## Table of films that contain nitrogen with work function and density of states near the Fermi level

The following table holds work function and density of states near the Fermi level of 7 films that contain nitrogen, as computed with vdW-DF-cx in SIESTA 5.4.2. We take structures that were relaxed beforehand with PBEsol, not with the method of these calculations.

| crystal | crystal structure | film | work function (eV) | DOS within 0.2 eV of the Fermi level (states/eV per atom) |
|---|---|---|---|---|
| ZrHfN2(001) | I4_1/amd | 9.0 Å | 1.9 | 0.356 |
| Zr2HfN3(001) | Immm | 14.4 Å | 2.3 | 0.353 |
| TiTa2N3(001) | I4/mmm | 6.5 Å | 2.6 | 0.662 |
| Ti4CN(100) | I-4m2 | 6.2 Å | 3.1 | 0.723 |
| Nb4CrN5(110) | I4/mmm | 8.6 Å | 3.2 | 0.459 |
| TiNbCN(11-20) | P3m1 | 7.4 Å | 3.5 | 0.540 |
| HfWN2(11-20) | P-6m2 | 4.4 Å | 3.7 | 0.755 |

For the work function, HfWN2(11-20) leads the table with 3.7 eV, and ZrHfN2(001) comes last with 1.9 eV. We see a general tendency for a higher density of states near the Fermi level to go with a larger work function. Not every pair follows the pattern. For TiTa2N3(001) and Nb4CrN5(110), the densities of states near the Fermi level are 0.662 states/eV per atom and 0.459 states/eV per atom, so TiTa2N3(001) has the higher density of states near the Fermi level, yet the work functions are 2.6 eV and 3.2 eV, and the work function of TiTa2N3(001) is the smaller one.